## Results for films with (010) faces: minimum direct gap, ionisation energy, surface energy and mean nearest-neighbour distance

This table covers 9 films with (010) faces. Their minimum direct gap, ionisation energy, surface energy and mean nearest-neighbour distance come from r2SCAN calculations run in the unnamed code.

```
crystal	crystal structure	film	minimum direct gap (eV)	ionisation energy (eV)	surface energy (J/m²)	mean nearest-neighbour distance (Å)
BaZnF4(010)	Cmc2_1	7.3 Å	5.412	7.6	0.333	2.10
In2O3(010)	Pbcn	11.0 Å	0.750	6.6	1.582	2.11
Sc2TiSiO7(010)	Cm	13.0 Å	4.288	6.5	1.389	1.77
MgGeP2(010)	Pna2_1	12.2 Å	1.895	5.7	0.698	2.34
CuPbAsO4(010)	P-1	11.4 Å	2.301	5.6	0.308	1.81
GaIn3P4(010)	Cm	6.1 Å	1.080	5.5	0.779	2.44
Al2GaInSbAs3(010)	Cm	6.2 Å	0.728	5.3	0.706	2.49
In3AsP2(010)	Imm2	6.3 Å	1.261	5.2	0.750	2.56
Ga4CdBi4S(010)	R3m	8.9 Å	0.764	4.5	0.347	2.62
```

Crystals with a larger mean nearest-neighbour distance mostly have a lower ionisation energy. BaZnF4(010) and Sc2TiSiO7(010) run against this tendency: BaZnF4(010) has the larger mean nearest-neighbour distance (2.10 Å against 1.77 Å), yet its ionisation energy is higher, 7.6 eV against 6.5 eV. Averaged over the 3 crystals that contain gallium, the ionisation energy is 5.1 eV, against 6.2 eV for the rest. The highest ionisation energy in the table belongs to BaZnF4(010), at 7.6 eV, and the lowest to Ga4CdBi4S(010), at 4.5 eV.